Calculated distance to the site's neighbours and substitution energy of point defects in crystals that contain copper

Calculated with PBEsol in the unnamed code, the distance to the site's neighbours and substitution energy of 12 point defects in crystals that contain copper are summarized in the following table.

```
crystal    crystal structure                                                              defect  mean distance to neighbours (Å)  substitution energy (eV)
Nb2Cu3O8                 P-1                                           W-doped, cell of 26 atoms                           1.9464                       1.0
Cu3SbSe4              Pmn2_1                                           P-doped, cell of 32 atoms                           2.2834                       0.5
ScInCu2O4              P-3m1  Cd-doped, −1% biaxial strain in the (0001) plane, cell of 32 atoms                           2.2504                       1.9
Cu3N               ReO3 type                                          Ag-doped, cell of 32 atoms                           2.0400                       0.8
AlCuPt2               P4/mmm                                          Au-doped, cell of 32 atoms                           2.7515                       0.7
InCuO2                  R-3m                                          Zn-doped, cell of 28 atoms                           2.1282                       1.1
Ni3Cu3Sn2               Pmm2                                          Ag-doped, cell of 32 atoms                           2.7174                       0.5
Cu2ZnSnS4                I-4                                          Se-doped, cell of 32 atoms                           2.5856                       3.1
Cu3PSe4               Pmn2_1                                           I-doped, cell of 32 atoms                           2.6705                       0.6
InCuTe2                I-42d                                          Pb-doped, cell of 32 atoms                           3.0141                       0.7
CuAsS                   Pnma                                          Fe-doped, cell of 24 atoms                           2.2267                       0.5
GaCuTe2                  R3m                                          Pb-doped, cell of 28 atoms                           3.0407                       1.1
```

No clear relation between substitution energy and distance to the site's neighbours is apparent in this table. Defect energies are reported for neutral defects, with atoms exchanged with the pure elements.